This table gives calculated volume per atom and net spin moment per atom for 19 crystals of four elements. The method is PBE+U, and the program is VASP.

```json
[
  {"crystal": "Li3CrP2O8", "structure": "C2/m", "volume per atom (Å³)": 9.86, "net moment per atom (μB)": 0.21},
  {"crystal": "MnIn2CoO6", "structure": "P2_1/c", "volume per atom (Å³)": 11.04, "net moment per atom (μB)": 0.60},
  {"crystal": "V2MnP2O10", "structure": "Fdd2", "volume per atom (Å³)": 11.17, "net moment per atom (μB)": 0.47},
  {"crystal": "LiVPO5", "structure": "Aem2", "volume per atom (Å³)": 11.44, "net moment per atom (μB)": 0.12},
  {"crystal": "Y4TiMn3O14", "structure": "R-3m", "volume per atom (Å³)": 11.55, "net moment per atom (μB)": 0.41},
  {"crystal": "VFeP2O8", "structure": "P2_1/m", "volume per atom (Å³)": 12.11, "net moment per atom (μB)": 0.25},
  {"crystal": "Ni2BiSbO6", "structure": "R3", "volume per atom (Å³)": 12.29, "net moment per atom (μB)": 0.00},
  {"crystal": "GdCo2Ni2B", "structure": "Cmm2", "volume per atom (Å³)": 12.49, "net moment per atom (μB)": 0.94},
  {"crystal": "Gd3Mn6Co5B4", "structure": "P6/mmm", "volume per atom (Å³)": 12.62, "net moment per atom (μB)": 0.39},
  {"crystal": "SrVNi3O8", "structure": "R-3m", "volume per atom (Å³)": 13.16, "net moment per atom (μB)": 0.23},
  {"crystal": "LiLa4MnO8", "structure": "Cmmm", "volume per atom (Å³)": 13.49, "net moment per atom (μB)": 0.00},
  {"crystal": "Gd2Al2Fe12Co3", "structure": "R-3m", "volume per atom (Å³)": 13.60, "net moment per atom (μB)": 0.81},
  {"crystal": "RbVFeF7", "structure": "Cmcm", "volume per atom (Å³)": 14.20, "net moment per atom (μB)": 0.50},
  {"crystal": "NaMn6TlO12", "structure": "P2", "volume per atom (Å³)": 14.39, "net moment per atom (μB)": 1.00},
  {"crystal": "SrLaMn3O7", "structure": "P2_1", "volume per atom (Å³)": 14.62, "net moment per atom (μB)": 0.33},
  {"crystal": "VTl2O2F", "structure": "C2/m", "volume per atom (Å³)": 15.79, "net moment per atom (μB)": 0.00},
  {"crystal": "Hf2TlFeF11", "structure": "C2/m", "volume per atom (Å³)": 16.35, "net moment per atom (μB)": 0.27},
  {"crystal": "Rb2V2OF10", "structure": "P2/c", "volume per atom (Å³)": 18.45, "net moment per atom (μB)": 0.00},
  {"crystal": "KMnTlO2", "structure": "Ama2", "volume per atom (Å³)": 19.76, "net moment per atom (μB)": 0.00}
]
```

Knowing the volume per atom of a crystal here says little about its net spin moment per atom. Averaged over the 4 crystals that contain thallium, the volume per atom is 16.57 Å³. For the remaining crystals it is 12.81 Å³. KMnTlO2 has the largest volume per atom in the table, 19.76 Å³, and Li3CrP2O8 has the smallest, at 9.86 Å³. With almost equal volumes per atom (12.49 Å³ and 12.62 Å³), GdCo2Ni2B and Gd3Mn6Co5B4 still differ clearly in net spin moment per atom, at 0.94 μB and 0.39 μB.